**Computed values of lattice parameter c, elastic constant C12 and Debye temperature for crystals of space group P6_222**

The table below lists the lattice parameter c, elastic constant C12 and Debye temperature of 6 crystals of space group P6_222. All values were calculated with PBEsol using VASP.

```json
[
  {"crystal": "TiO2", "c (Å)": 6.2748, "C12 (GPa)": 62, "elastic Debye temperature (K)": 303.24},
  {"crystal": "WSn2", "c (Å)": 7.4418, "C12 (GPa)": 78, "elastic Debye temperature (K)": 307.86},
  {"crystal": "NbSi2", "c (Å)": 6.5676, "C12 (GPa)": 79, "elastic Debye temperature (K)": 686.68},
  {"crystal": "MoSi2", "c (Å)": 6.5702, "C12 (GPa)": 81, "elastic Debye temperature (K)": 695.58},
  {"crystal": "TiSi2", "c (Å)": 6.5418, "C12 (GPa)": 58, "elastic Debye temperature (K)": 742.05},
  {"crystal": "VSi2", "c (Å)": 6.3194, "C12 (GPa)": 62, "elastic Debye temperature (K)": 813.41}
]
```

The highest Debye temperature in the table is found for VSi2 (813.41 K), and the lowest Debye temperature for TiO2 (303.24 K). No clear relation between the Debye temperature and the elastic constant C12 can be discerned in this table. The comparison of TiO2 with WSn2 is instructive. With a Debye temperature of 303.24 K and 307.86 K, respectively, the two are almost alike in this respect, but their elastic constants C12 of 62 GPa and 78 GPa are clearly distinct.